## Distance to the site's neighbours and maximum atomic spin moment in point defects in crystals that contain iron

The table lists the distance to the site's neighbours and maximum atomic spin moment of 7 point defects in crystals that contain iron, all calculated with PBE in VASP.

```
crystal    crystal structure                      defect  mean distance to neighbours (Å)  max. spin moment of an atom (μB)
Fe4Co                   R-3m                      25% Mn                            2.448                              2.53
MnFeNi2               P4/mmm                      25% Cu                            2.584                              3.33
Fe7Ni                  Im-3m  Au-doped, cell of 32 atoms                            2.573                              2.59
FeNi3             Cu3Au type  Cr-doped, cell of 32 atoms                            2.517                              2.96
AlFe2B2                 Cmmm                       10% C                            1.651                              1.41
Fe7Co4Ni3             P4/mmm                    14.3% Mn                            2.594                              3.31
FeI2                       –             14.3% Ga, sheet                            2.853                              3.34
```

Of all entries, FeI2 with 14.3% Ga shows the largest distance to the site's neighbours (2.853 Å), while AlFe2B2 with 10% C shows the smallest distance to the site's neighbours (1.651 Å). Where the distance to the site's neighbours is larger, the maximum atomic spin moment tends to be larger too. The tendency fails for Au-doped Fe7Ni against Cr-doped FeNi3: the distance to the site's neighbours of Au-doped Fe7Ni is larger (2.573 Å versus 2.517 Å), and still its maximum atomic spin moment is smaller (2.59 μB versus 2.96 μB).